Calculated band gaps of crystals of space group P3m1

The table collects PBE+U results from VASP for the band gaps of 12 crystals of space group P3m1. A relaxation with PBEsol provides the crystal structures used here. The mean atomic mass follows from the formula alone and is not a result of the calculations.

| crystal | mean atomic mass (u) | band gap (eV) |
|---|---|---|
| KLaZnH6 | 27.7 | 1.53 |
| Ti3GeO8 | 28.7 | 4.06 |
| MgZnO2 | 30.4 | 2.40 |
| KLuZnH6 | 31.7 | 1.10 |
| Mg2Zn3CdO6 | 37.8 | 1.87 |
| Zn2TeSe | 84.3 | 0.74 |
| MgPbSeS | 85.6 | 1.07 |
| MgZnTe2 | 86.2 | 1.55 |
| ZnPbSeS | 95.9 | 0.82 |
| CdPbSeS | 107.7 | 1.03 |
| ZnCdTe2 | 108.2 | 0.99 |
| HgPbSeS | 129.7 | 0.35 |

The band gap and the mean atomic mass run in opposite directions, with a larger band gap generally going with a lower mean atomic mass. CdPbSeS departs from this trend: its band gap is larger than that of Zn2TeSe (1.03 eV against 0.74 eV), yet its mean atomic mass is higher (107.7 u against 84.3 u).

MgZnO2 also departs from the trend. It has the larger band gap (2.40 eV against 1.53 eV for KLaZnH6), yet its mean atomic mass is higher (30.4 u against 27.7 u). The 3 crystals that contain oxygen have a mean band gap of 2.78 eV, and the others one of 1.02 eV. Although the band gap of KLaZnH6 (1.53 eV) is close to that of MgZnTe2 (1.55 eV), the two differ clearly in mean atomic mass, with 27.7 u and 86.2 u.